### Calculated shear modulus, elastic constant C11, density and bulk modulus for crystals of space group I4/m

In this exercise we look at 9 crystals of space group I4/m. Their shear modulus, elastic constant C11, density and bulk modulus were calculated with MACE-MPA-0, using MACE 0.3.16, and are listed in the table.

| crystal | shear modulus (GPa) | C11 (GPa) | density (g/cm³) | bulk modulus (GPa) |
|---|---|---|---|---|
| Na4PtO4 | 17 | 49.17 | 4.674 | 38.28 |
| Ba4PbO5 | 34 | 119.55 | 6.561 | 69.07 |
| Sr2TiIrS6 | 30 | 122.80 | 4.795 | 79.56 |
| Ag4Mo | 36 | 135.86 | 10.034 | 100.64 |
| Ba2NbSnO6 | 71 | 178.51 | 6.508 | 84.97 |
| Mg4ZnO5 | 102 | 270.85 | 4.137 | 153.68 |
| NbNi4 | 84 | 291.04 | 8.910 | 207.87 |
| Zr4HfN5 | 128 | 464.73 | 8.400 | 255.51 |
| ZrHf4N5 | 128 | 480.78 | 12.351 | 275.22 |

In most cases, a crystal with a higher shear modulus also has a higher elastic constant C11. The tendency does not hold for Ba4PbO5 and Sr2TiIrS6: Ba4PbO5 has the higher shear modulus, 34 GPa against 30 GPa, but a lower elastic constant C11, 119.55 GPa against 122.80 GPa.